### Calculated distance to the site's neighbours and change in volume per atom of point defects in crystals that contain titanium

Here we look at 6 point defects in crystals that contain titanium. Their distance to the site's neighbours and change in volume per atom were calculated in VASP with optB86b-vdW, and the table below shows the results.

```
crystal  crystal structure                     defect  mean distance to neighbours (Å)  change in volume (%)
TiB2                P6/mmm  V-doped, cell of 24 atoms                             2.35                  −1.1
SrTiO3                Imma                    8.33% F                             2.12                   1.1
TiWGe2                Pmm2                     25% Ga                             2.82                  −0.5
ZrTi3N4               Cmmm                      25% O                             2.26                   1.2
TiSe                  Pnma                     25% Sn                             3.01                  13.0
TiMoS4               P-6m2                     25% Nb                             2.45                   0.5
```

The distance to the site's neighbours is largest for TiSe with 25% Sn, at 3.01 Å, and smallest for SrTiO3 with 8.33% F, at 2.12 Å. If you compare the change in volume per atom with the distance to the site's neighbours, you will not find a consistent pattern in this table.